The table below lists the elastic constant C11 and band gap of 7 crystals that contain calcium. All values were calculated with PBE in GPAW 26.7.0.

```
crystal,structure,C11 (GPa),band gap (eV)
BaCa3S,Pm-3m,34,0.0
SrCa3S,Pm-3m,43,0.0
K5Ca2P3,I4/mmm,43,0.5
Ca2Si,antifluorite,83,0.6
Ca3AsN,Pm-3m,137,0.8
CaRh2O4,spinel,171,1.2
CaLu2S4,spinel,71,2.6
```

Among the crystals in the table, CaRh2O4 has the highest elastic constant C11, at 171 GPa, and BaCa3S has the lowest elastic constant C11, at 34 GPa. The table shows a tendency for the band gap to increase along with the elastic constant C11, such that crystals with a higher elastic constant C11 mostly have a larger band gap.

A counterexample is provided by Ca3AsN and CaLu2S4. With an elastic constant C11 of 137 GPa, Ca3AsN exceeds the 71 GPa of CaLu2S4 in this respect, yet its band gap is smaller: 0.8 eV, as opposed to 2.6 eV for CaLu2S4. On average, the elastic constant C11 is 49 GPa for the 3 crystals that contain sulfur and 108 GPa for the others.